The table below gives the elastic constant C12, elastic constant C11 and maximum zone-centre phonon frequency without LO shift of 8 crystals that contain gallium. All values were calculated with PET-OMat-S in UPET 0.3.1.

```
crystal             C12 (GPa)  C11 (GPa)  max. phonon at Γ, no LO shift (cm⁻¹)
GaCu2Ir (Heusler)      188.30      146.3                                   206
AlGa2B3N6 (P3m1)       171.56      379.8                                  1162
NbGa2Ru (I-4m2)        169.34      186.3                                   234
Al2Ga2Ni7 (P-6m2)      146.93      256.7                                   377
ScGa3C3 (P6_3/mmc)      92.53      347.8                                   658
Cr4GaTlC2 (P-6m2)       72.64      231.1                                   641
GaGe (zinc blende)      46.78       47.2                                   166
AlGa4InAs6 (P3m1)       38.51      104.7                                   349
```

On the whole, a higher maximum zone-centre phonon frequency without LO shift goes together with a higher elastic constant C11 in this table. One exception is Cr4GaTlC2. Its maximum zone-centre phonon frequency without LO shift is higher than that of Al2Ga2Ni7 (641 cm⁻¹ against 377 cm⁻¹), and still its elastic constant C11, at 231.1 GPa, is lower than that of Al2Ga2Ni7, at 256.7 GPa.